For 9 crystals that contain niobium we compute the density of states near the Fermi level and formation energy with PBEsol in VASP 6.6.1. The table gives the values. We take the mean atomic mass directly from the formula, not from the calculations.

```
crystal            DOS within 0.2 eV of the Fermi level (states/eV per atom)  formation energy (eV/atom)  mean atomic mass (u)
ZrNbNi2Si4 (Pmmm)                                                       0.88                      -0.327                    52
NbMoSi2 (R-3m)                                                          0.88                      -0.033                    61
NbCoSi (P-62m)                                                          0.85                      -0.706                    60
TiNb4AlC2 (P-6m2)                                                       0.80                      -0.457                    59
Nb2B (CdI2 type)                                                        0.66                      -0.310                    66
Ta2NbWMo2 (Cmm2)                                                        0.66                      -0.084                   138
NbWC2 (Pmm2)                                                            0.61                      -0.205                    75
TiNb2N3 (I4/mmm)                                                        0.46                      -1.462                    46
HfTi2NbN4 (C2/m)                                                        0.38                      -1.776                    53
```

NbMoSi2 gives the highest formation energy, -0.033 eV/atom. At the other end, HfTi2NbN4 gives -1.776 eV/atom. The table shows a tendency for the mean atomic mass to increase with the formation energy. A comparison of ZrNbNi2Si4 and NbCoSi runs against this tendency. ZrNbNi2Si4 has the higher formation energy of the two (-0.327 eV/atom against -0.706 eV/atom), while its mean atomic mass (52 u) is lower than that of NbCoSi (60 u). Another exception concerns NbMoSi2 and NbWC2. The formation energy of NbMoSi2 reaches -0.033 eV/atom, while that of NbWC2 is -0.205 eV/atom, but the mean atomic mass of NbMoSi2 is lower at 61 u compared with 75 u for NbWC2. The mean formation energy is -1.232 eV/atom among the 3 crystals that contain titanium and -0.277 eV/atom among the others.